Here are electron affinity, minimum direct gap and ionisation energy for 6 films with (110) faces. Every value was calculated with WC, using GPAW. All calculations start from structures already relaxed with HSE06.

| crystal | crystal structure | film | electron affinity (eV) | minimum direct gap (eV) | ionisation energy (eV) |
|---|---|---|---|---|---|
| SiN2(110) | Pa-3 | 4.7 Å | 4.90 | 0.44 | 5.1 |
| Ga2GeTe(110) | I-42d | 12.6 Å | 3.95 | 0.66 | 4.5 |
| GaAlAs2(110) | I-42d | 10.0 Å | 4.39 | 1.21 | 5.1 |
| AlInP2(110) | I-42d | 8.0 Å | 4.00 | 1.73 | 5.5 |
| ZnBeTe2(110) | I-42d | 4.1 Å | 2.87 | 2.75 | 5.6 |
| SrGeF6(110) | Fm-3m | 8.9 Å | 3.06 | 4.35 | 7.4 |

Crystals with a larger minimum direct gap mostly have a smaller electron affinity, though not in every case. An exception shows up with GaAlAs2(110), whose minimum direct gap of 1.21 eV is larger than that of Ga2GeTe(110) (0.66 eV). Its electron affinity, 4.39 eV, is nonetheless larger than the 3.95 eV of Ga2GeTe(110). Of all entries, SiN2(110) shows the largest electron affinity, 4.90 eV, and ZnBeTe2(110) the smallest, 2.87 eV.